Table of effective electron mass, effective hole mass and density for crystals that contain boron

For 12 crystals that contain boron, we calculated the effective electron mass, effective hole mass and density with PBE, using VASP 6.6.1, and collect the results in the following table.

| crystal | structure | electron mass (mₑ) | hole mass (mₑ) | density (g/cm³) |
|---|---|---|---|---|
| AlB2PN2 | I-4m2 | 0.36 | 0.4 | 3.1 |
| Sc2InBN4 | P2/m | 0.35 | 0.6 | 4.2 |
| Al3Ga2BN6 | P3m1 | 0.29 | 0.7 | 4.3 |
| B6Sb | R-3m | 0.22 | 0.5 | 4.3 |
| Y2AlBN4 | Cm | 0.36 | 1.9 | 4.2 |
| LaAl2BO6 | R32 | 0.44 | 1.7 | 4.8 |
| B6Sb3As2P | P31m | 0.33 | 0.3 | 5.4 |
| Al2GaB3P3N3 | P31m | 0.28 | 0.4 | 3.4 |
| Y2Al2BN5 | R3m | 0.22 | 5.0 | 4.1 |
| Al4GaInB2P8 | Pm | 0.36 | 0.3 | 3.1 |
| Al2GaBN4 | Ama2 | 0.51 | 0.6 | 4.1 |
| Sc2InBN4 | I-4m2 | 0.60 | 0.5 | 5.0 |

Averaged over the 3 crystals that contain indium, the effective electron mass is 0.44 mₑ. For the others, the mean is 0.33 mₑ. In this table, the effective electron mass and the density show no clear relation to each other.